Calculated basal-plane Drude plasma energy and density of crystals that contain gallium

For 7 crystals that contain gallium, basal-plane Drude plasma energy and density were calculated with r2SCAN using the unnamed plane-wave code. The results are given below.

| crystal | basal-plane Drude plasma energy (eV) | density (g/cm³) |
|---|---|---|
| GaAuPd2Sn (P3m1) | 6.72 | 10.80 |
| Ga2SbP (R-3m) | 7.80 | 6.04 |
| GaInAg2 (P4/mmm) | 9.38 | 8.84 |
| ZrGa3 (I4/mmm) | 5.42 | 7.26 |
| CaGaC (P4/nmm) | 4.75 | 3.84 |
| Sc2ZnGa (P4/mmm) | 3.95 | 5.05 |
| AlGa2Co2 (P-3m1) | 4.96 | 7.09 |

Crystals with a higher basal-plane Drude plasma energy tend to have a higher density as well. Ga2SbP and ZrGa3 do not follow this tendency. Ga2SbP has the higher basal-plane Drude plasma energy (7.80 eV against 5.42 eV), but its density is lower (6.04 g/cm³ against 7.26 g/cm³).